The following table contains calculated values of the effective hole mass, minimum direct gap and effective electron mass for 8 crystals of space group P3m1. The calculations were carried out in CP2K with PBE. Relaxation of the crystal structures had been carried out with r2SCAN in advance.

| crystal | hole mass (mₑ) | minimum direct gap (eV) | electron mass (mₑ) |
|---|---|---|---|
| Si2GeSnO8 | 2.1 | 3.0 | 0.6 |
| ZrSi2GeO8 | 1.8 | 4.1 | 0.7 |
| Zn4SiGeO8 | 1.3 | 1.9 | 0.3 |
| ZrHfTiO6 | 0.7 | 2.1 | 1.9 |
| YGaBN3 | 0.6 | 1.7 | 0.2 |
| Sc2InBN4 | 0.6 | 1.1 | 0.3 |
| Al2AsP | 0.4 | 1.9 | 0.4 |
| Ge2SnTe2Se | 0.2 | 0.6 | 0.3 |

The effective electron mass ranges from 0.2 mₑ for YGaBN3 to 1.9 mₑ for ZrHfTiO6. A larger minimum direct gap tends to go with a larger effective electron mass in this table.

An exception is found in YGaBN3 and Ge2SnTe2Se: YGaBN3 has the larger minimum direct gap of the two (1.7 eV against 0.6 eV), yet its effective electron mass is smaller than that of Ge2SnTe2Se (0.2 mₑ against 0.3 mₑ). For the 4 crystals that contain oxygen, the mean effective electron mass is 0.9 mₑ. For the remaining crystals it is 0.3 mₑ.